# Band gap and effective electron mass of crystals of space group R3

Using FLEUR MaX-R8.1 with WC, the band gap and effective electron mass were calculated for 6 crystals of space group R3. The table below shows what came out. Before these calculations, the crystal structures had been relaxed with PBE. Unlike the other columns, the mean atomic mass needs no calculation of this kind. We can work it out from the formula alone.

\begin{tabular}{lrrr}
\hline
crystal & band gap (eV) & mean atomic mass (u) & electron mass (mₑ) \\
\hline
AlIn3O6 & 1.48 & 46.7 & 0.2 \\
AlBi3O6 & 2.27 & 75.0 & 1.5 \\
AlGa2InO6 & 2.34 & 37.7 & 0.2 \\
Mg2TiSiO6 & 3.37 & 22.1 & 2.1 \\
Sc3AlO6 & 4.31 & 25.8 & 2.4 \\
Sc2AlGaO6 & 4.46 & 28.3 & 0.6 \\
\hline
\end{tabular}

There is a tendency in the table: where the mean atomic mass is higher, the band gap is usually smaller. It is a tendency, not a strict law, so some crystals may not follow it. One exception is given by Sc2AlGaO6 and Mg2TiSiO6, with values of mean atomic mass of 28.3 u and 22.1 u and values of band gap of 4.46 eV and 3.37 eV. Here the crystal with the higher mean atomic mass, Sc2AlGaO6, has the larger band gap. The crystal with the largest band gap is Sc2AlGaO6 (4.46 eV), and the one with the smallest band gap is AlIn3O6 (1.48 eV).

Band gaps calculated with WC are usually smaller than measured ones.